These are my PBE results from VASP 6.6.1 for 16 crystals that contain calcium, listing the minimum direct gap, effective hole mass and electronic permittivity of each. I should add that a calculation like this does not show whether all of these crystals can be made, and some exist only on paper.

| crystal | structure | minimum direct gap (eV) | hole mass (mₑ) | electronic relative permittivity |
|---|---|---|---|---|
| CaF2 | rutile | 6.73 | 4.79 | 2.1 |
| CaCO3 | R-3c | 5.10 | 2.62 | 2.7 |
| CaCdSn2O6 | R3 | 1.86 | 2.42 | 4.4 |
| CaRh2O4 | spinel | 1.37 | 2.30 | 7.2 |
| Ca2Ta2O7 | Fd-3m | 2.31 | 1.66 | 4.9 |
| BaCaTi2O6 | Amm2 | 2.62 | 1.35 | 5.7 |
| CaTiO3 | Amm2 | 2.97 | 1.32 | 5.6 |
| CaTiO3 | R3m | 3.10 | 1.30 | 5.6 |
| Ba3CaCl8 | Pm-3m | 4.75 | 1.20 | 2.9 |
| CaZrAl2O6 | R32 | 3.68 | 1.01 | 4.5 |
| CaO | rock salt | 4.02 | 0.85 | 3.8 |
| CaTi2PbO6 | I4mm | 2.29 | 0.81 | 5.5 |
| CaS | rock salt | 3.18 | 0.51 | 5.0 |
| CaBe2CS | P3m1 | 2.17 | 0.50 | 7.3 |
| Ca3PI3 | Pm-3m | 1.34 | 0.39 | 5.8 |
| CaMg2Sb2 | P-3m1 | 1.38 | 0.21 | 10.7 |

Of all the entries, CaMg2Sb2 comes out with the highest electronic permittivity (10.7), while the lowest electronic permittivity belongs to CaF2 (2.1). The minimum direct gap and the electronic permittivity run against each other fairly well: a larger minimum direct gap mostly means a lower electronic permittivity, with some exceptions. I'd point to CaTiO3 (R3m) and CaCdSn2O6 as one exception. The minimum direct gap is 3.10 eV for CaTiO3 (R3m) and 1.86 eV for CaCdSn2O6, while the electronic permittivity is 5.6 for CaTiO3 (R3m) and 4.4 for CaCdSn2O6, so the electronic permittivity of CaTiO3 (R3m) is higher despite its larger minimum direct gap. CaRh2O4 and CaMg2Sb2 have nearly the same minimum direct gap (1.37 eV and 1.38 eV), but their electronic permittivity differs clearly: 7.2 against 10.7.